Below are 9 films with (100) faces that contain sulfur. For each, the minimum direct gap and electron affinity are given. The values come from PBEsol calculations in Quantum ESPRESSO.

| crystal | crystal structure | film | minimum direct gap (eV) | electron affinity (eV) |
|---|---|---|---|---|
| Sr2MgB2S6(100) | C2/m | 4.8 Å | 1.995 | 2.42 |
| MgZn2S3(100) | I-4m2 | 3.8 Å | 2.951 | 3.34 |
| SrCu2S2(100) | I4/mmm | 11.2 Å | 0.377 | 3.50 |
| Pb5Se3S2(100) | I4/mmm | 8.5 Å | 1.130 | 3.60 |
| Zn3SeS2(100) | Imm2 | 9.6 Å | 2.173 | 3.71 |
| Zn2HgSeS2(100) | Imm2 | 3.9 Å | 1.981 | 3.82 |
| NaBiS2(100) | Fdd2 | 9.9 Å | 1.000 | 3.87 |
| MgHg4S5(100) | I-4m2 | 8.3 Å | 0.926 | 4.76 |
| Zr5Ti5S2O18(100) | – | 10 Å, S at the surface | 2.352 | 4.83 |

The minimum direct gap does not predict the electron affinity here. No clear tendency is visible. For the 3 crystals that contain zinc, the minimum direct gap averages 2.368 eV. The remaining crystals average 1.297 eV.

Of all entries, MgZn2S3(100) has the largest minimum direct gap: 2.951 eV. At the other end is SrCu2S2(100), with 0.377 eV. The minimum direct gap is almost equal for Sr2MgB2S6(100) (1.995 eV) and Zn2HgSeS2(100) (1.981 eV). The electron affinity is not: 2.42 eV against 3.82 eV.